# Crystals that contain arsenic: density, Fermi velocity and volume per atom

Here are 9 crystals that contain arsenic. Their density, Fermi velocity and volume per atom were calculated with optB88-vdW in CP2K.

| crystal | density (g/cm³) | mean Fermi velocity (×10⁵ m/s) | volume per atom (Å³) |
|---|---|---|---|
| ScCuAsCl (R3m) | 3.94 | 2.3 | 23.1 |
| AlAs (rock salt) | 4.45 | 7.1 | 19.0 |
| GaBSbAs (R3m) | 5.42 | 8.0 | 21.2 |
| CdHgAsCl (P3m1) | 5.57 | 3.5 | 31.5 |
| TiAs (rock salt) | 5.76 | 4.1 | 17.7 |
| NbAs (WC type) | 7.71 | 2.9 | 18.1 |
| LiRh2As (Heusler) | 8.98 | 2.4 | 13.3 |
| TaAs (rock salt) | 11.51 | 6.1 | 18.4 |
| TaWAs2 (Pmm2) | 12.41 | 4.1 | 17.2 |

I see no consistent link between the volume per atom and the Fermi velocity in these data. The highest Fermi velocity belongs to GaBSbAs (8.0 ×10⁵ m/s) and the lowest to ScCuAsCl (2.3 ×10⁵ m/s). NbAs and TaAs have nearly the same volume per atom (18.1 Å³, 18.4 Å³) but clearly different Fermi velocity: 2.9 ×10⁵ m/s vs 6.1 ×10⁵ m/s.